## Computed gap between filled and empty levels and substitution energy for caesium-doped crystals

The table below lists 9 caesium-doped crystals with their gap between filled and empty levels and substitution energy, all calculated with PBEsol in GPAW 26.7.0.

```
crystal   crystal structure                      defect  gap between filled and empty levels (eV)  substitution energy (eV)
AgCl              rock salt  Cs-doped, cell of 32 atoms                                      0.98                      -3.1
Rb2SnBr6              Fm-3m  Cs-doped, cell of 36 atoms                                      1.15                      -0.2
K2SnCl6              P2_1/c  Cs-doped, cell of 36 atoms                                      2.74                      -0.2
RbMo3Te3             P6_3/m  Cs-doped, cell of 28 atoms                                      0.00                      -0.1
Rb3CuO2              P2_1/c  Cs-doped, cell of 24 atoms                                      1.53                       0.0
K2NaCl3               P-3m1  Cs-doped, cell of 24 atoms                                      4.92                       0.2
K3NaS2O8              P-3m1  Cs-doped, cell of 42 atoms                                      5.42                       0.4
Ba3AlAs3               Cmce  Cs-doped, cell of 28 atoms                                      0.00                       2.1
BaB6                  Pm-3m  Cs-doped, cell of 28 atoms                                      0.00                       3.8
```

For the 3 crystals that contain potassium, the mean gap between filled and empty levels comes to 4.36 eV, compared with 0.61 eV for all other entries. For this set, knowing the gap between filled and empty levels tells you little about the substitution energy.

Only neutral defects are considered, with the pure elements as the source and sink of atoms.